## Crystals that contain tantalum: effective electron mass and minimum direct gap

The effective electron mass and minimum direct gap given here for 8 crystals that contain tantalum are computed values. They come from PBE calculations carried out with Quantum ESPRESSO. The geometries used here come from an earlier relaxation with PBEsol. The mean atomic mass is given for reference. It is obtained from the formula, not from the calculations.

```
crystal    structure  electron mass (mₑ)  mean atomic mass (u)  minimum direct gap (eV)
LaLuTa2O8         P2               1.841                  67.0                     4.19
LuTa2AlO8         P2               2.421                  57.7                     4.03
LaYTaNbO8         P2               2.254                  52.5                     3.80
Y3TaO7        C222_1               1.145                  50.9                     3.86
ScTaO4        Cmc2_1               2.057                  48.3                     3.51
K2TaNbO6        Amm2               0.469                  44.8                     2.27
Li2TaNbO6        R-3               0.630                  38.4                     3.07
TaAl3O7       C222_1               0.777                  34.0                     3.06
```

Of all crystals listed, LaLuTa2O8 has the largest minimum direct gap (4.19 eV). K2TaNbO6 has the smallest minimum direct gap (2.27 eV). The minimum direct gap generally increases with the mean atomic mass. This holds for most, though not necessarily all, of the crystals. Compare LaYTaNbO8 with Y3TaO7. The mean atomic mass is 52.5 u for LaYTaNbO8 and 50.9 u for Y3TaO7. The minimum direct gap, however, is 3.80 eV for LaYTaNbO8 and 3.86 eV for Y3TaO7, so that of LaYTaNbO8 is smaller. Averaged over the 3 crystals that contain niobium, the minimum direct gap is 3.05 eV. Averaged over the rest, it is 3.73 eV.